The data set covers 8 crystals of space group P-6 that contain germanium. For each crystal it gives lattice parameter a, density and density of states at the Fermi level, calculated with PBEsol using GPAW.

```
crystal      a (Å)  density (g/cm³)  DOS at the Fermi level (states/eV per atom)
Hf3Co3SiGe2   6.27             11.2                                        0.727
Ti3Co3SiGe2   6.04              7.0                                        0.826
Ta3Ru3SiGe2   6.38             12.6                                        0.714
Zr3Co3SiGe2   6.31              7.8                                        0.732
Ta3Ni3SiGe2   6.20             12.0                                        0.853
Ta3Co3SiGe2   6.20             12.1                                        0.735
Ta3Pt3SiGe2   6.46             15.4                                        0.621
Ta3Ir3SiGe2   6.42             15.7                                        0.907
```

Crystals with a larger lattice parameter a mostly have a higher density as well. Zr3Co3SiGe2 and Ta3Co3SiGe2 are one exception to this. The lattice parameter a of Zr3Co3SiGe2 is larger (6.31 Å against 6.20 Å). Its density is lower (7.8 g/cm³ against 12.1 g/cm³).

In Ti3Co3SiGe2 6.04 Å, Zr3Co3SiGe2 6.31 Å, Hf3Co3SiGe2 6.27 Å, one element goes down its group of the periodic table. The lattice parameter a rises and falls along the series. The 4 crystals that contain cobalt have a mean lattice parameter a of 6.21 Å. The others have a mean of 6.37 Å.